**Results for films with (010) faces: band gap, electron affinity, mean nearest-neighbour distance and surface energy**

This section turns to 9 films with (010) faces, whose band gap, electron affinity, mean nearest-neighbour distance and surface energy were computed with r2SCAN as implemented in the unnamed plane-wave code and are listed in the table that follows.

| crystal | crystal structure | film | band gap (eV) | electron affinity (eV) | mean nearest-neighbour distance (Å) | surface energy (J/m²) |
|---|---|---|---|---|---|---|
| GeSnSb2Te5(010) | Cm | 12.4 Å | 0.663 | 3.97 | 2.81 | 0.133 |
| Cd2Hg3Te3Se2(010) | Cm | 6.9 Å | 1.279 | 4.10 | 2.68 | 0.229 |
| ZnGaAgSe3(010) | Cm | 4.0 Å | 2.294 | 3.47 | 2.38 | 0.284 |
| Zn4CdTeSe4(010) | Imm2 | 8.2 Å | 1.517 | 3.71 | 2.46 | 0.363 |
| Na5LiC6(010) | Imm2 | 6.1 Å | 3.908 | 0.94 | 1.87 | 0.462 |
| Ga2InAsP2(010) | Imm2 | 6.0 Å | 0.249 | 5.04 | 2.40 | 0.884 |
| ScTaO4(010) | P2/c | 5.7 Å | 4.591 | 2.95 | 1.91 | 1.012 |
| TiO2(010) | Pbca | 9.3 Å | 3.041 | 5.20 | 1.85 | 1.126 |
| ZrGeO4(010) | Cmmm | 10.1 Å | 1.247 | 5.92 | 1.94 | 1.389 |

Of all the crystals listed, ZrGeO4(010) shows the highest surface energy (1.389 J/m²), while the lowest surface energy belongs to GeSnSb2Te5(010) (0.133 J/m²). In most cases, a crystal whose surface energy is higher than that of another has the smaller mean nearest-neighbour distance of the two, though some pairs depart from this pattern. The comparison between ZrGeO4(010) and Na5LiC6(010) does not fit this picture. The surface energy of ZrGeO4(010) is 1.389 J/m², higher than the 0.462 J/m² of Na5LiC6(010), but the mean nearest-neighbour distance of ZrGeO4(010) is larger, at 1.94 Å compared with 1.87 Å. For the 3 crystals that contain oxygen, the surface energy averages 1.176 J/m², whereas for the remaining crystals it averages 0.393 J/m².